## Tellurium-doped crystals: change in volume per atom and substitution energy

The change in volume per atom and substitution energy shown for these 19 tellurium-doped crystals come from r2SCAN calculations run in the unnamed code.

```json
[
  {"crystal": "V5S4", "crystal structure": "I4/m", "defect": "Te-doped, cell of 27 atoms", "change in volume (%)": 2.78, "substitution energy (eV)": 2.288},
  {"crystal": "Zn5HgSeS5", "crystal structure": "P3m1", "defect": "Te-doped, cell of 48 atoms", "change in volume (%)": 1.72, "substitution energy (eV)": 1.207},
  {"crystal": "ZnS", "crystal structure": "R3m", "defect": "Te-doped, cell of 30 atoms", "change in volume (%)": 2.71, "substitution energy (eV)": 1.330},
  {"crystal": "InAs", "crystal structure": "rock salt", "defect": "Te-doped, cell of 32 atoms", "change in volume (%)": 1.79, "substitution energy (eV)": -0.444},
  {"crystal": "Ga2SbAs", "crystal structure": "R3m", "defect": "Te-doped, cell of 32 atoms", "change in volume (%)": 1.26, "substitution energy (eV)": 0.375},
  {"crystal": "Cu3AsS4", "crystal structure": "Pmn2_1", "defect": "Te-doped, cell of 32 atoms", "change in volume (%)": 2.62, "substitution energy (eV)": 1.026},
  {"crystal": "Mg2Si2AsP3", "crystal structure": "C2", "defect": "Te-doped, cell of 32 atoms", "change in volume (%)": 2.11, "substitution energy (eV)": 1.543},
  {"crystal": "Al4GaSb5", "crystal structure": "Imm2", "defect": "Te-doped, cell of 30 atoms", "change in volume (%)": 0.89, "substitution energy (eV)": 0.717},
  {"crystal": "Sn", "crystal structure": "diamond", "defect": "Te-doped, cell of 32 atoms", "change in volume (%)": 1.84, "substitution energy (eV)": 1.025},
  {"crystal": "Ti5Se4", "crystal structure": "I4/m", "defect": "Te-doped, cell of 27 atoms", "change in volume (%)": 1.55, "substitution energy (eV)": 1.083},
  {"crystal": "Nb3S4", "crystal structure": "P6_3/m", "defect": "Te-doped, cell of 28 atoms", "change in volume (%)": 3.75, "substitution energy (eV)": 2.573},
  {"crystal": "TiZn3AgP4", "crystal structure": "P-43m", "defect": "Te-doped, cell of 36 atoms", "change in volume (%)": 1.63, "substitution energy (eV)": -0.934},
  {"crystal": "Ag3AsS4", "crystal structure": "Pmn2_1", "defect": "Te-doped, cell of 32 atoms", "change in volume (%)": 1.50, "substitution energy (eV)": 0.551},
  {"crystal": "SnS2", "crystal structure": "Fd-3m", "defect": "Te-doped, cell of 48 atoms", "change in volume (%)": 1.44, "substitution energy (eV)": 0.864},
  {"crystal": "SiC", "crystal structure": "P3m1", "defect": "Te-doped, cell of 40 atoms", "change in volume (%)": 2.85, "substitution energy (eV)": 7.663},
  {"crystal": "AlInAsP", "crystal structure": "Pmm2", "defect": "Te-doped, cell of 32 atoms", "change in volume (%)": 2.29, "substitution energy (eV)": 1.396},
  {"crystal": "Sc2S3", "crystal structure": "Fddd", "defect": "Te-doped, cell of 40 atoms", "change in volume (%)": 1.76, "substitution energy (eV)": 1.647},
  {"crystal": "Ru2PS2Br", "crystal structure": "P2_1", "defect": "Te-doped, cell of 24 atoms", "change in volume (%)": 0.64, "substitution energy (eV)": 0.447},
  {"crystal": "Zn2Si2As3P", "crystal structure": "C2", "defect": "Te-doped, cell of 32 atoms", "change in volume (%)": 2.65, "substitution energy (eV)": 1.803}
]
```

Te-doped Nb3S4 has the largest change in volume per atom in the table (3.75 %). The smallest belongs to Te-doped Ru2PS2Br (0.64 %). As a rule, the change in volume per atom is larger where the substitution energy is higher, with some exceptions. Compared with Te-doped TiZn3AgP4, Te-doped Al4GaSb5 has the higher substitution energy (0.717 eV against -0.934 eV) and still the smaller change in volume per atom (0.89 % against 1.63 %). Likewise, Te-doped SnS2 does not follow the tendency relative to Te-doped InAs. Its substitution energy is higher (0.864 eV against -0.444 eV), and its change in volume per atom is nevertheless smaller (1.44 % against 1.79 %). The defects are neutral, and their energies are for atoms exchanged with the pure elements.